### Calculated mean nearest-neighbour distance and band gap for a set of crystals that contain tellurium

The table below gives the mean nearest-neighbour distance and band gap of 11 crystals that contain tellurium, all calculated with PBE0 in VASP 6.6.1.

```
crystal     structure  mean nearest-neighbour distance (Å)  band gap (eV)
MgSnPbTe3        P3m1                               3.0956           1.00
NaAlCd2Te4      I-42m                               2.7277           2.61
AlCd2AgTe4      I-42m                               2.7052           2.36
AlCd2AuTe4      I-42m                               2.7013           1.87
LiAlCd2Te4      I-42m                               2.6972           3.00
AlCd2CuTe4      I-42m                               2.6852           2.40
AlAuTe2         I-42d                               2.6623           1.76
Cu2HgSnTe4      I-42m                               2.6526           1.01
Al2CuAgTe4        I-4                               2.6454           2.71
Cu2HgGeTe4      I-42m                               2.6204           1.01
AlCuTe2         I-42d                               2.6126           2.83
```

MgSnPbTe3 has the largest mean nearest-neighbour distance in the table (3.0956 Å). The smallest mean nearest-neighbour distance belongs to AlCuTe2 (2.6126 Å). The mean nearest-neighbour distance does not follow the band gap in any clear way in this set.